**Values of Young's modulus, elastic constant C33 and elastic constant C44 in crystals that contain tantalum**

Calculations with MACE-MPA-0+D3(BJ) in MACE supplied the Young's modulus, elastic constant C33 and elastic constant C44 of the 13 crystals that contain tantalum shown in the table.

```
crystal,structure,Young's modulus (GPa),C33 (GPa),C44 (GPa)
Cs2TaNbO6,P4/mmm,270.24,323.3,106.3
NaTaO3,P4/mbm,258.89,448.8,84.1
ScTiTaO6,P4_2nm,247.61,437.0,95.6
Li2TaVO6,R-3,246.60,258.8,111.0
Li2TaNbO6,R-3,237.51,253.2,106.7
TaNbTl2O6,P4/mmm,231.30,350.4,77.4
LaMg2TaO6,R-3,197.56,250.6,70.8
LaTaSi2O8,I-4m2,194.79,422.0,60.7
TaNbAg2O6,R-3,183.46,258.3,63.6
TaAgN2,R-3m,178.35,315.0,34.2
Li2TaPO6,R3,133.53,118.6,28.9
Li2TaAsO6,R3,127.31,127.2,28.7
NaTaO3,R-3,113.95,105.8,31.2
```

- The elastic constant C44 and the Young's modulus tend to rise together in this table.
- Take Li2TaNbO6 and NaTaO3 (P4/mbm). The elastic constant C44 of Li2TaNbO6 is higher, 106.7 GPa against 84.1 GPa, but its Young's modulus, 237.51 GPa, is lower than that of NaTaO3 (P4/mbm), 258.89 GPa.
- Likewise, Li2TaVO6 and Cs2TaNbO6 do not follow the pattern. With 111.0 GPa, Li2TaVO6 has the higher elastic constant C44 of the two, compared with 106.3 GPa for Cs2TaNbO6, yet the Young's modulus of Li2TaVO6 (246.60 GPa) is lower than that of Cs2TaNbO6 (270.24 GPa).